### Formation energy, Debye temperature, elastic constant C44 and bulk modulus of crystals of space group Pm-3m

This table holds calculated formation energy, Debye temperature, elastic constant C44 and bulk modulus for 14 crystals of space group Pm-3m. The method is PET-MAD-S 1.6, the program UPET.

```json
[
  {"crystal": "La3ScC", "formation energy (eV/atom)": 0.02, "elastic Debye temperature (K)": 205.7, "C44 (GPa)": 14.89, "bulk modulus (GPa)": 38.1},
  {"crystal": "La3YC", "formation energy (eV/atom)": -0.02, "elastic Debye temperature (K)": 192.9, "C44 (GPa)": 14.65, "bulk modulus (GPa)": 35.8},
  {"crystal": "V4C", "formation energy (eV/atom)": -0.16, "elastic Debye temperature (K)": 249.4, "C44 (GPa)": 9.16, "bulk modulus (GPa)": 198.3},
  {"crystal": "Ta3WC4", "formation energy (eV/atom)": -0.48, "elastic Debye temperature (K)": 481.8, "C44 (GPa)": 101.53, "bulk modulus (GPa)": 284.8},
  {"crystal": "CaB6", "formation energy (eV/atom)": -0.49, "elastic Debye temperature (K)": 926.0, "C44 (GPa)": 55.15, "bulk modulus (GPa)": 139.0},
  {"crystal": "V4N", "formation energy (eV/atom)": -0.50, "elastic Debye temperature (K)": 184.9, "C44 (GPa)": 4.41, "bulk modulus (GPa)": 208.8},
  {"crystal": "La3ScN", "formation energy (eV/atom)": -0.57, "elastic Debye temperature (K)": 218.2, "C44 (GPa)": 22.65, "bulk modulus (GPa)": 47.8},
  {"crystal": "Ta3VC4", "formation energy (eV/atom)": -0.68, "elastic Debye temperature (K)": 524.9, "C44 (GPa)": 103.40, "bulk modulus (GPa)": 254.3},
  {"crystal": "Ca3TeC", "formation energy (eV/atom)": -0.75, "elastic Debye temperature (K)": 390.1, "C44 (GPa)": 40.05, "bulk modulus (GPa)": 52.8},
  {"crystal": "Y3CuN", "formation energy (eV/atom)": -0.75, "elastic Debye temperature (K)": 368.6, "C44 (GPa)": 47.69, "bulk modulus (GPa)": 84.7},
  {"crystal": "HfTa3C4", "formation energy (eV/atom)": -0.83, "elastic Debye temperature (K)": 482.6, "C44 (GPa)": 103.45, "bulk modulus (GPa)": 251.7},
  {"crystal": "Y3MgN", "formation energy (eV/atom)": -0.86, "elastic Debye temperature (K)": 399.7, "C44 (GPa)": 57.70, "bulk modulus (GPa)": 73.8},
  {"crystal": "Hf4CN3", "formation energy (eV/atom)": -1.76, "elastic Debye temperature (K)": 490.8, "C44 (GPa)": 118.32, "bulk modulus (GPa)": 247.4},
  {"crystal": "Zr4CN3", "formation energy (eV/atom)": -1.79, "elastic Debye temperature (K)": 655.6, "C44 (GPa)": 119.89, "bulk modulus (GPa)": 209.2}
]
```

Formation energy and elastic constant C44 tend to move in opposite directions, a higher formation energy mostly paired with a lower elastic constant C44. Exceptions exist. For Ta3WC4, the formation energy is −0.48 eV/atom and the elastic constant C44 101.53 GPa, for Ca3TeC they are −0.75 eV/atom and 40.05 GPa, so the formation energy of Ta3WC4 is higher while its elastic constant C44 is higher. The tendency also fails for La3ScC and V4N: with 0.02 eV/atom against −0.50 eV/atom, La3ScC has a higher formation energy, while its elastic constant C44 of 14.89 GPa is higher than V4N's 4.41 GPa. For the 3 crystals that contain lanthanum, the mean formation energy is −0.19 eV/atom. For the rest it is −0.82 eV/atom.